## Calculated band gaps for crystals that contain calcium

Calculated values of the band gaps for 13 crystals that contain calcium are collected in the table. The calculations used LDA in Quantum ESPRESSO. The crystal structures were relaxed beforehand with HSE06, a different method from the one used for these values. Unlike the other columns, the mean atomic mass is not calculated but taken from the formula. As a rule, LDA tends to give smaller band gaps than those found by measurement.

| crystal | structure | mean atomic mass (u) | band gap (eV) |
|---|---|---|---|
| Ca2SnO4 | Pbam | 38 | 2.84 |
| CaMg2Se3 | P-3m1 | 54 | 2.16 |
| CaMgPb2P4 | I-4 | 75 | 0.41 |
| SrCaF4 | P4/mmm | 34 | 6.60 |
| CaHfN2 | P4/nmm | 62 | 1.73 |
| Ca2GeO4 | I4/mmm | 31 | 3.25 |
| SrCaO2 | P-3m1 | 40 | 2.95 |
| CaTaNO2 | P4mm | 53 | 1.80 |
| Ca2Mg4Se3S3 | P2/m | 43 | 2.39 |
| CaF2 | fluorite | 26 | 6.88 |
| CaMg2S3 | P-3m1 | 31 | 2.60 |
| CaPbP2 | I-42d | 77 | 0.72 |
| Ca2SiO4 | I4/mmm | 25 | 4.20 |

A larger band gap mostly goes with a lower mean atomic mass in this table. Compare SrCaO2 with CaMg2S3. The band gap of SrCaO2 is larger (2.95 eV against 2.60 eV), while its mean atomic mass is higher (40 u against 31 u). For the band gap, the extremes are CaF2 at 6.88 eV and CaMgPb2P4 at 0.41 eV.